The table lists 9 crystals of space group P6_3/mmc. For each, the maximum zone-centre phonon frequency without LO shift, formation energy and mean nearest-neighbour distance come from PBE+D3(BJ) calculations run in VASP 6.6.1.

| crystal | max. phonon at Γ, no LO shift (cm⁻¹) | formation energy (eV/atom) | mean nearest-neighbour distance (Å) |
|---|---|---|---|
| WS2 | 438.2 | −0.9472 | 2.41 |
| TaS2 | 397.6 | −1.1643 | 2.47 |
| Mg2SbS2 | 402.1 | −0.5977 | 2.54 |
| GaTe | 282.3 | −0.3042 | 2.56 |
| NbSe2 | 302.2 | −0.8617 | 2.59 |
| NbTe2 | 265.3 | −0.4468 | 2.78 |
| TaTe2 | 221.1 | −0.3239 | 2.79 |
| InTe | 202.3 | −0.2648 | 2.82 |
| Mg2SbTe2 | 239.6 | −0.2787 | 2.86 |

The maximum zone-centre phonon frequency without LO shift ranges from 202.3 cm⁻¹ for InTe to 438.2 cm⁻¹ for WS2. The mean nearest-neighbour distance and the maximum zone-centre phonon frequency without LO shift mostly run opposite: where the mean nearest-neighbour distance is larger, the maximum zone-centre phonon frequency without LO shift tends to be lower.

Mg2SbS2 and TaS2 go against this. The mean nearest-neighbour distance of Mg2SbS2 is larger (2.54 Å against 2.47 Å), but its maximum zone-centre phonon frequency without LO shift is higher (402.1 cm⁻¹ against 397.6 cm⁻¹). Split the table by whether the crystals contain sulfur: the 3 that do average 412.6 cm⁻¹ in maximum zone-centre phonon frequency without LO shift, the others 252.1 cm⁻¹.